Calculated band gap and mean nearest-neighbour distance of crystals that contain lithium

The table lists the band gap and mean nearest-neighbour distance of 9 crystals that contain lithium, all calculated with r2SCAN in VASP.

```
crystal    structure  band gap (eV)  mean nearest-neighbour distance (Å)
LiLaBi2       P4/nmm            0.0                                3.083
Li2MgGa     P6_3/mmc            0.0                                2.687
Li6SeS2       I4/mmm            3.6                                2.489
LiRu6P4        P-6m2            0.0                                2.398
LiCu2P2       I4/mmm            0.0                                2.369
Li2As2C       I4/mmm            1.0                                2.125
LiTaO3        P6_322            3.7                                2.007
Li2TiTeO6         R3            2.9                                1.919
Li2CO3          C2/m            5.2                                1.543
```

On the whole, the mean nearest-neighbour distance falls as the band gap rises: where the band gap is larger, the mean nearest-neighbour distance is mostly smaller. Li6SeS2 and LiCu2P2 run against this trend: Li6SeS2 has the larger band gap (3.6 eV against 0.0 eV), yet its mean nearest-neighbour distance is larger, 2.489 Å against 2.369 Å. The 3 crystals that contain oxygen have a mean band gap of 3.9 eV, the others one of 0.8 eV.